Below are the maximum zone-centre phonon frequency without LO shift, product of resistivity and mean free path, basal-plane Drude plasma energy and volume per atom of 13 crystals of space group I4/mmm. They come from PBEsol calculations in the unnamed plane-wave code.

```
crystal   max. phonon at Γ, no LO shift (cm⁻¹)  resistivity × mean free path (×10⁻¹⁶ Ω m²)  basal-plane Drude plasma energy (eV)  volume per atom (Å³)
Nb3CN2                                  648.46                                         5.5                                 9.318                 10.69
Ag2BC2                                 1463.37                                        12.3                                 5.711                 12.19
Sc2AlC2                                 711.99                                        11.2                                 4.730                 13.42
TiIr3                                   242.83                                         8.7                                 5.109                 14.15
Al3Cu                                   342.74                                         6.2                                10.629                 14.76
ZrRu2Si2                                492.42                                        13.1                                 4.428                 15.31
Nb2V                                    205.25                                         4.6                                 7.733                 16.02
TaNbAl2                                 316.83                                        11.8                                 4.755                 16.39
NbAu2                                   195.89                                        12.9                                 3.982                 17.06
Ta3Nb2                                  196.26                                         4.3                                 8.773                 17.61
BaNi2As2                                249.75                                        11.1                                 5.125                 19.28
LiCd2P2                                 260.68                                        16.8                                 2.371                 20.35
SrCd4                                   152.63                                        11.0                                 6.517                 25.76
```

The highest basal-plane Drude plasma energy in the table belongs to Al3Cu (10.629 eV). The lowest basal-plane Drude plasma energy belongs to LiCd2P2 (2.371 eV). A trend links the two properties. When the product of resistivity and mean free path is larger, the basal-plane Drude plasma energy is usually lower.

Compare Ag2BC2 with Sc2AlC2. The product of resistivity and mean free path of Ag2BC2 is larger, at 12.3 ×10⁻¹⁶ Ω m² against 11.2 ×10⁻¹⁶ Ω m². But its basal-plane Drude plasma energy is higher, at 5.711 eV against 4.730 eV. Al3Cu and Nb2V form another counterexample. The product of resistivity and mean free path of Al3Cu is larger (6.2 ×10⁻¹⁶ Ω m² against 4.6 ×10⁻¹⁶ Ω m²), while its basal-plane Drude plasma energy is higher (10.629 eV against 7.733 eV).